The unnamed code was used to compute the density of states near the Fermi level, substitution energy, change in volume per atom and distance to the site's neighbours of 9 point defects in crystals that contain lead with PBE. The table collects the results.

\begin{tabular}{lrrrrrr}
\hline
crystal & crystal structure & defect & DOS within 0.4 eV of the Fermi level (states/eV per atom) & substitution energy (eV) & change in volume (\%) & mean distance to neighbours (Å) \\
\hline
GaHg2PtPb2 & R-3m & Ir-doped, cell of 24 atoms & 0.39 & 1.145 & -0.845 & 2.89 \\
Li7Pb2 & Cmmm & Sb-doped, cell of 36 atoms & 0.22 & -1.070 & -0.730 & 3.10 \\
La5Pb3 & P6\_3/mcm & Sb-doped, cell of 32 atoms & 1.11 & -1.153 & -0.679 & 3.59 \\
CdPbTe2 & R-3m & Sb-doped, cell of 28 atoms & 0.22 & 1.072 & -0.545 & 3.12 \\
Zr5CuPb3 & P6\_3/mcm & Ni-doped, cell of 36 atoms & 0.81 & -0.285 & -0.042 & 2.73 \\
Ti2CdPb & Pmmm & Mg-doped, cell of 32 atoms & 0.93 & 0.116 & -0.034 & 3.02 \\
Si4Ge5Pb & I-4m2 & As-doped, cell of 50 atoms & 0.15 & 0.484 & 0.221 & 2.49 \\
SiGe2Pb & R3m & Sb-doped, cell of 28 atoms & 0.21 & 0.256 & 2.445 & 2.81 \\
Au2PbP2 & Cmcm & Sn-doped, cell of 30 atoms & 0.33 & 0.780 & 3.823 & 2.57 \\
\hline
\end{tabular}

- Sn-doped Au2PbP2 has the largest change in volume per atom in the table, at 3.823 %. Ir-doped GaHg2PtPb2 has the smallest, at -0.845 %.
- Crystals with a larger distance to the site's neighbours mostly have a smaller change in volume per atom. The rule is not strict, though.
- Not every crystal fits. Sb-doped CdPbTe2 has a larger distance to the site's neighbours than Ir-doped GaHg2PtPb2, 3.12 Å against 2.89 Å. Yet its change in volume per atom is larger, -0.545 % against -0.845 %.